Here are 8 single layers with their minimum direct gap, ionisation energy and electron affinity. Every value comes from a PBE+SOC calculation run in VASP. The crystal structures were relaxed beforehand with PBEsol, a different method from the one used for these values.

```
crystal  minimum direct gap (eV)  ionisation energy (eV)  electron affinity (eV)
GeS                        1.393                   4.460                    3.19
InTe                       1.576                   5.270                    3.71
GeS2                       1.738                   5.593                    4.07
SiS2                       2.242                   5.511                    3.80
InSe                       1.761                   5.951                    4.23
InS                        2.114                   6.395                    4.37
GeSe                       0.881                   4.178                    3.33
SnS2                       1.867                   6.043                    4.45
```

- Look down the table and a trend appears: crystals whose ionisation energy is higher usually have a minimum direct gap that is larger.
- The trend does not hold for InSe and SiS2. With 5.951 eV against 5.511 eV, InSe is the one whose ionisation energy is higher, but its minimum direct gap is smaller (1.761 eV against 2.242 eV).
- Averaged over the 3 crystals that contain germanium, the minimum direct gap is 1.337 eV. Averaged over all the others, it is 1.912 eV.
- Of all the crystals here, SiS2 has the largest minimum direct gap (2.242 eV) and GeSe the smallest (0.881 eV).